**Effective electron mass and band gap of crystals of space group Pm**

What we had here were 6 crystals of space group Pm, and for each of them we calculated the effective electron mass and band gap with LDA, using GPAW. The geometries came from an earlier relaxation with PBE+D3(BJ).

```
crystal,electron mass (mₑ),band gap (eV)
ScBiSb2Te6,0.387,0.52
Bi4SeS3Cl4,0.442,1.55
Sb8Te5S7,0.275,0.36
Sb4Te3Se3,0.238,0.50
Sb8TeSe4S7,0.308,0.70
Sb8Te4SeS7,0.242,0.42
```

Of all the crystals, Bi4SeS3Cl4 had the largest band gap, 1.55 eV, and Sb8Te5S7 had the smallest band gap, 0.36 eV. There was a rough trend: a larger band gap tended to come with a larger effective electron mass. Sb4Te3Se3 and Sb8Te5S7 were among the cases that broke the trend. With 0.50 eV, Sb4Te3Se3 had a band gap that was larger than the 0.36 eV of Sb8Te5S7, and still its effective electron mass of 0.238 mₑ was smaller than the 0.275 mₑ of Sb8Te5S7.

We should keep in mind that calculations of this kind do not settle whether all of these crystals can be made. Some are known only on paper.